Density and volume per atom for a set of crystals that contain fluorine

Using UPET with PET-OMat-S, we calculated the density and volume per atom of 10 crystals that contain fluorine. Here are the numbers. The mean atomic mass needs no calculation of this kind, since the formula fixes it. Not every crystal here is known to be makeable. Calculations like these cannot show that, and some exist only on paper.

\begin{tabular}{lrrr}
\hline
crystal & density (g/cm³) & mean atomic mass (u) & volume per atom (Å³) \\
\hline
BaHgF4 (R-3m) & 6.437 & 69.0 & 17.80 \\
KHgCO3F (P-6m2) & 4.863 & 45.5 & 15.55 \\
BaAlGeF (P4/nmm) & 4.656 & 64.0 & 22.82 \\
MnZnF4 (I4\_1/a) & 4.458 & 32.7 & 12.19 \\
ZrTaF6 (Fm-3m) & 4.322 & 48.3 & 18.55 \\
K2FeAgF6 (Fm-3m) & 3.575 & 35.6 & 16.53 \\
Li2ZrF6 (P-31m) & 3.511 & 24.3 & 11.51 \\
K4CrPtF12 (R-3m) & 3.483 & 35.1 & 16.72 \\
TiCoF6 (Fm-3m) & 3.029 & 27.6 & 15.13 \\
LiF (wurtzite) & 2.086 & 13.0 & 10.32 \\
\hline
\end{tabular}

The largest volume per atom in the table belongs to BaAlGeF (22.82 Å³), and the smallest to LiF (10.32 Å³). There is a tendency for a larger volume per atom to come with a higher mean atomic mass, with some exceptions. One exception is K4CrPtF12 compared with KHgCO3F: K4CrPtF12 has the larger volume per atom of the two (16.72 Å³ against 15.55 Å³), yet its mean atomic mass is lower (35.1 u against 45.5 u).